## Films that contain zirconium: minimum direct gap and surface energy

Each row of the table belongs to one of 17 films that contain zirconium and shows its minimum direct gap and surface energy, as Quantum ESPRESSO calculates them with PBEsol.

\begin{tabular}{lrrrr}
\hline
crystal & crystal structure & film & minimum direct gap (eV) & surface energy (J/m²) \\
\hline
ZrGeTe4(110) & Cmc2\_1 & 7.7 Å & 0.599 & 0.624 \\
ZrHfSe4(100) & I-4m2 & 10.5 Å & 0.767 & 0.308 \\
Sr2ZrHfN4(010) & C2/m & 6.7 Å & 0.986 & 1.492 \\
ZrCu2WO6(11-20) & R-3 & 7.8 Å & 1.040 & 1.004 \\
Zr2N2O(001) & Pnma & 12.6 Å & 1.214 & 2.158 \\
Ca2ZrSnS6(010) & P2\_1/c & 7.0 Å & 1.329 & 0.596 \\
Li2ZrN2(10-11) & P-3m1 & 10.0 Å & 1.454 & 2.318 \\
ZrSO(001) & P2\_13 & 11.4 Å & 1.972 & 1.537 \\
ZrSi3O8(010) & Cmmm & 9.5 Å & 2.261 & 1.144 \\
ZrBN2Cl(100) & I-4m2 & 7.8 Å & 2.454 & 0.692 \\
ZrNF(110) & half-Heusler & 5.5 Å & 2.633 & 1.228 \\
ZrTiO4(001) & P2\_1 & 5.1 Å & 2.843 & 2.288 \\
BaSrZrTiO6(100) & I-4 & 11.4 Å & 2.903 & 1.097 \\
BaCaZr2O6(100) & Imm2 & 8.8 Å & 3.568 & 1.200 \\
ZrO2(101) & P4\_2/nmc & 11.8 Å & 3.771 & 1.166 \\
ZrHfO4(100) & I-4m2 & 6.0 Å & 3.894 & 1.060 \\
Sr2ZrHfO6(100) & I4/m & 11.5 Å & 3.948 & 1.240 \\
\hline
\end{tabular}

The minimum direct gap ranges from 0.599 eV for ZrGeTe4(110) to 3.948 eV for Sr2ZrHfO6(100). The data give no clear link between the surface energy and the minimum direct gap. Crystals that contain oxygen, 10 in this table, reach a mean minimum direct gap of 2.741 eV, while the others average 1.460 eV.